Crystals of space group R3m that contain arsenic and their calculated minimum direct gaps

We consider 9 crystals of space group R3m that contain arsenic. Their minimum direct gaps were calculated at the PBE level with GPAW and are listed in the table. The crystal structures had been relaxed with PBEsol before these calculations. The mean atomic mass needs no calculation, since it follows from the chemical formula alone.

```
crystal     mean atomic mass (u)  minimum direct gap (eV)
Al8Sb4AsP3                 54.42                    0.407
GaInAsP                    72.61                    0.422
AlGaSbAs                   73.35                    0.442
AlInAs2                    72.91                    0.601
GaAlAs2                    61.64                    0.921
Ga2AsP                     61.34                    1.072
HgPbAsBr                  140.65                    1.167
Bi3AsS3                   114.01                    1.466
LaTlAsCl                  113.42                    2.112
```

The largest minimum direct gap in the table belongs to LaTlAsCl (2.112 eV), and the smallest to Al8Sb4AsP3 (0.407 eV). A higher mean atomic mass is mostly accompanied by a larger minimum direct gap in this set, though not in every case. Compared with Ga2AsP, AlGaSbAs has a higher mean atomic mass (73.35 u versus 61.34 u) but a minimum direct gap that is smaller (0.442 eV versus 1.072 eV), contrary to the general tendency.